Sheets that contain tungsten and their computed minimum direct gap, ionisation energy and electron affinity

For 7 sheets that contain tungsten I ran LDA calculations in GPAW 26.7.0. The table shows the resulting minimum direct gap, ionisation energy and electron affinity.

| crystal | form | minimum direct gap (eV) | ionisation energy (eV) | electron affinity (eV) |
|---|---|---|---|---|
| WTeSe | 2 layers | 1.52 | 4.3 | 3.6 |
| WTe2 | single layer | 1.27 | 5.0 | 3.7 |
| WSeS | 4 layers | 1.79 | 4.7 | 3.9 |
| WSe2 | turned 180°, Se over W | 1.69 | 5.2 | 3.9 |
| Cu2WS4 | single layer | 2.00 | 5.9 | 4.3 |
| WS2 | 5 layers | 1.90 | 5.3 | 4.3 |
| WO2 | single layer | 2.02 | 6.5 | 5.1 |

Of all the entries, WO2 comes out with the largest minimum direct gap (2.02 eV), while the smallest minimum direct gap belongs to WTe2 (1.27 eV). As a rough trend, the entries with a larger minimum direct gap also have a larger electron affinity.

I'd point to WTeSe and WTe2 as one exception. The minimum direct gap is 1.52 eV for WTeSe and 1.27 eV for WTe2, while the electron affinity is 3.6 eV for WTeSe and 3.7 eV for WTe2, so the electron affinity of WTeSe is smaller despite its larger minimum direct gap. The 3 crystals that contain sulfur have a mean minimum direct gap of 1.90 eV, the others one of 1.62 eV.